This table reports the minimum direct gap, electron affinity and ionisation energy of 9 films with (110) faces, calculated with HSE06@PBE using GPAW. All crystal structures were relaxed beforehand with LDA.

```
crystal         crystal structure                     film  minimum direct gap (eV)  electron affinity (eV)  ionisation energy (eV)
CaF2(110)                fluorite                    9.4 Å                      7.6                   0.778                     8.4
GaPO4(110)                 C222_1                   14.5 Å                      6.4                   3.634                     9.8
SiO2(110)                  rutile                   11.8 Å                      6.0                   3.282                     9.3
ZrHfO4(110)                I4_1/a                    7.1 Å                      5.6                   1.334                     6.9
KNa2AgH4(110)                   –  10 Å, Ag at the surface                      3.5                   2.628                     4.8
ZnTe(110)             zinc blende                   10.6 Å                      2.7                   3.095                     5.6
Si6AsN5O3(110)                  –  14 Å, As at the surface                      2.3                   4.415                     6.0
K2Se3(110)                 Cmc2_1                   17.9 Å                      1.6                   3.256                     4.8
PbSe(110)               rock salt                   13.1 Å                      1.2                   3.666                     4.8
```

The smallest minimum direct gap is found for PbSe(110) (1.2 eV), the largest minimum direct gap for CaF2(110) (7.6 eV). There is a general tendency for the ionisation energy to be higher where the minimum direct gap is larger. This does not hold for KNa2AgH4(110) compared with Si6AsN5O3(110). With a larger minimum direct gap, 3.5 eV versus 2.3 eV, KNa2AgH4(110) nonetheless has a lower ionisation energy, 4.8 eV versus 6.0 eV.